### Calculated density of states near the Fermi level and net spin moment per atom for films with (10-11) faces

I ran r2SCAN calculations in the unnamed plane-wave code on 7 films with (10-11) faces to get their density of states near the Fermi level and net spin moment per atom. The table gives the results.

```
crystal          crystal structure                    film  DOS within 0.2 eV of the Fermi level (states/eV per atom)  net moment per atom (μB)
Mn2ZnO6(10-11)               P-31m                  11.9 Å                                                      0.282                       0.4
Ni(10-11)                     R-3m                  10.5 Å                                                      1.068                       0.8
Fe4GeSn3(10-11)                  –  8 Å, Ge at the surface                                                      0.456                       1.3
InFe4Sn3(10-11)                  –  8 Å, In at the surface                                                      0.514                       1.3
Fe4Sn3Pb(10-11)                  –  8 Å, Pb at the surface                                                      0.460                       1.3
AlGaFe3(10-11)                R-3m                  16.7 Å                                                      0.465                       1.3
FeSn(10-11)                 P6/mmm                   5.2 Å                                                      0.677                       1.3
```

Knowing the net spin moment per atom of a crystal in this table tells me little about its density of states near the Fermi level. Ni(10-11) has the highest density of states near the Fermi level in the table, 1.068 states/eV per atom, and Mn2ZnO6(10-11) the lowest, 0.282 states/eV per atom.